The densities of states near the Fermi level shown here for 13 crystals of three elements were not measured but calculated, with r2SCAN as implemented in VASP 6.6.1. The calculations used structures that had previously been relaxed with PBEsol. The column for the mean atomic mass was determined by the formula of each compound, not by the calculations.

| crystal | DOS within 0.2 eV of the Fermi level (states/eV per atom) | mean atomic mass (u) |
|---|---|---|
| Ir4SiGe (R-3m) | 0.812 | 145 |
| Hf2AsP (P6_3/mmc) | 0.226 | 116 |
| Cu2AgPt (P2) | 0.340 | 108 |
| In2SbAs (Cm) | 0.396 | 107 |
| MnCr2Te4 (C2/m) | 0.303 | 96 |
| La2MgGe2 (P4/mbm) | 0.312 | 89 |
| BaAlGe (I4_1md) | 0.591 | 79 |
| Ta2Nb3C5 (P-6m2) | 0.751 | 70 |
| ZrTaCl6 (Fm-3m) | 0.532 | 61 |
| TaRuO4 (Cmmm) | 0.558 | 58 |
| MnFeNi2 (Pmmm) | 0.616 | 57 |
| Al5Ni4Pt (P4/mmm) | 0.401 | 56 |
| Zr5C2N3 (C2/m) | 0.261 | 52 |

The density of states near the Fermi level ranged from 0.226 states/eV per atom for Hf2AsP to 0.812 states/eV per atom for Ir4SiGe. The values in the table gave no indication that the mean atomic mass depended on the density of states near the Fermi level in a systematic way. Although the density of states near the Fermi level of In2SbAs, 0.396 states/eV per atom, was close to that of Al5Ni4Pt, 0.401 states/eV per atom, their mean atomic mass differed markedly, at 107 u and 56 u.